Mean nearest-neighbour distance, surface energy and density of states near the Fermi level calculated for films with (010) faces

The table below lists the mean nearest-neighbour distance, surface energy and density of states near the Fermi level of 8 films with (010) faces, all calculated with WC in SIESTA.

| crystal | crystal structure | film | mean nearest-neighbour distance (Å) | surface energy (J/m²) | DOS within 0.2 eV of the Fermi level (states/eV per atom) |
|---|---|---|---|---|---|
| HfWO4(010) | Pmmm | 17.1 Å | 1.998 | 1.23 | 0.636 |
| ZrMoP2(010) | Imm2 | 6.8 Å | 2.498 | 2.17 | 0.676 |
| Cu2SnTe3(010) | Imm2 | 12.9 Å | 2.584 | 0.40 | 0.103 |
| PdS2(010) | Pbca | 8.4 Å | 2.164 | 0.70 | 0.438 |
| NiPtSi2(010) | Pmn2_1 | 10.8 Å | 2.341 | 2.11 | 0.345 |
| Cd2Ag3BiO6(010) | C2/m | 10.1 Å | 2.102 | 0.62 | 0.268 |
| TiPdSi2(010) | P2_1/m | 7.0 Å | 2.427 | 1.63 | 0.601 |
| CoNiSi2(010) | Pmn2_1 | 10.3 Å | 2.273 | 2.98 | 0.703 |

At the upper end of the range of surface energy lies CoNiSi2(010) with 2.98 J/m², and at the lower end Cu2SnTe3(010) with 0.40 J/m². Moving to entries with a higher surface energy, one usually finds that the density of states near the Fermi level is higher as well. An exception is NiPtSi2(010): its surface energy (2.11 J/m²) is higher than that of HfWO4(010) (1.23 J/m²), yet its density of states near the Fermi level, 0.345 states/eV per atom, is lower than that of HfWO4(010) (0.636 states/eV per atom). A mean surface energy of 2.24 J/m² is found for the 3 entries that contain silicon, while the remaining entries give 1.02 J/m².